Table of mean nearest-neighbour distance, density of states near the Fermi level and band gap for films with (100) faces that contain selenium

None of the values in this table are measured. The mean nearest-neighbour distance, density of states near the Fermi level and band gap of these 12 films with (100) faces that contain selenium come from PBEsol calculations carried out in VASP 6.6.1.

| crystal | crystal structure | film | mean nearest-neighbour distance (Å) | DOS within 0.2 eV of the Fermi level (states/eV per atom) | band gap (eV) |
|---|---|---|---|---|---|
| Ru5Se2O8(100) | – | 11 Å, Se at the surface | 1.984 | 0.502 | 0.0 |
| Ir5Se2O8(100) | – | 11 Å, Se at the surface | 2.010 | 0.679 | 0.0 |
| Ni6SiSe2(100) | I4mm | 5.3 Å | 2.309 | 0.917 | 0.0 |
| Cu2GeSe3(100) | Imm2 | 6.0 Å | 2.347 | 0.413 | 0.0 |
| Fe2TeSe(100) | Pmmn | 5.8 Å | 2.359 | 1.000 | 0.0 |
| Ti3Se2S(100) | – | 10 Å, S at the surface | 2.429 | 0.806 | 0.0 |
| PdSe2(100) | Pa-3 | 6.2 Å | 2.465 | 0.264 | 0.0 |
| NiPt2Te2Se(100) | – | 8 Å, Se at the surface | 2.486 | 0.449 | 0.0 |
| KNi2Se2(100) | I4/mmm | 7.7 Å | 2.495 | 1.037 | 0.0 |
| TlNi2Se2(100) | I4/mmm | 7.6 Å | 2.514 | 1.073 | 0.0 |
| Ta2Se(100) | P4/nmm | 6.7 Å | 2.622 | 0.875 | 0.0 |
| SbSe3(100) | P4/mmm | 8.7 Å | 2.660 | 0.458 | 0.0 |

The mean nearest-neighbour distance runs from 1.984 Å for Ru5Se2O8(100) up to 2.660 Å for SbSe3(100). The mean nearest-neighbour distance and the density of states near the Fermi level of these crystals do not follow each other in any clear way. The mean nearest-neighbour distance hardly differs between Cu2GeSe3(100) (2.347 Å) and Fe2TeSe(100) (2.359 Å). The density of states near the Fermi level, on the other hand, does: 0.413 states/eV per atom against 1.000 states/eV per atom.